Crystals of the NiAs type: calculated maximum zone-centre phonon frequency without LO shift, lattice parameter a, density and minimum optical phonon frequency

The table below lists the maximum zone-centre phonon frequency without LO shift, lattice parameter a, density and minimum optical phonon frequency of 10 crystals of the NiAs type, all calculated with PET-MAD-S 1.6 in UPET.

```
crystal  max. phonon at Γ, no LO shift (cm⁻¹)   a (Å)  density (g/cm³)  min. optical phonon at Γ (cm⁻¹)
PtGe                                    205.6  3.8379            12.93                            65.54
PtSn                                    184.6  4.1327            12.86                            80.89
AuSn                                    160.2  4.3507            11.42                            47.10
RhSn                                    203.8  3.9174             9.68                           137.22
PdSn                                    209.0  4.0835             9.25                           107.01
NiSn                                    257.1  3.9329             8.69                           134.76
SnPb                                     89.6  4.4763             8.33                            40.02
NbN                                     662.6  2.9760             8.28                           174.83
TiAs                                    266.9  3.7005             5.76                           187.77
AlSn                                    325.2  4.3887             5.17                            89.97
```

At 4.4763 Å, the lattice parameter a of SnPb is largest among these crystals, and at 2.9760 Å, that of NbN is smallest. On the whole, the lattice parameter a runs against the minimum optical phonon frequency, with crystals of higher minimum optical phonon frequency mostly showing a smaller lattice parameter a. A counterexample is provided by PdSn, whose minimum optical phonon frequency of 107.01 cm⁻¹ is higher than the 65.54 cm⁻¹ of PtGe, while its lattice parameter a of 4.0835 Å is larger than that of PtGe, which is 3.8379 Å.